### Computed effective hole mass, volume per atom and effective electron mass for crystals of space group R-3m

The table collects the calculated effective hole mass, volume per atom and effective electron mass of 9 crystals of space group R-3m, obtained with rev-vdW-DF2 as implemented in VASP 6.6.1. Unlike the other quantities, the mean atomic mass was not calculated but derived from the formula.

```
crystal   mean atomic mass (u)  hole mass (mₑ)  volume per atom (Å³)  electron mass (mₑ)
MgCN2                     16.1             1.2                10.879                 0.9
ZrNCl                     46.9             0.9                17.325                 0.9
MnBi2Te4                 140.5             0.3                31.583                 0.8
ScInN2                    46.9             0.4                12.085                 0.7
MgPbI4                   123.2             0.9                37.402                 0.7
Pb3P2O8                   62.4             1.8                13.573                 0.6
La2Te2S                  113.0             1.6                34.746                 0.5
KAsO2                     36.5             1.9                14.391                 0.4
InBi3S6                   93.4             0.4                25.156                 0.2
```

Crystals with a higher mean atomic mass tend to have a larger volume per atom as well. One deviation is seen for ScInN2 compared with KAsO2: the mean atomic mass is higher for ScInN2 (46.9 u) than for KAsO2 (36.5 u), whereas the volume per atom of ScInN2 (12.085 Å³) is smaller than that of KAsO2 (14.391 Å³). Averaged over the 3 crystals that contain nitrogen, the volume per atom is 13.430 Å³. For the other crystals, the average is 26.142 Å³. Values of the volume per atom range from 10.879 Å³ for MgCN2 to 37.402 Å³ for MgPbI4.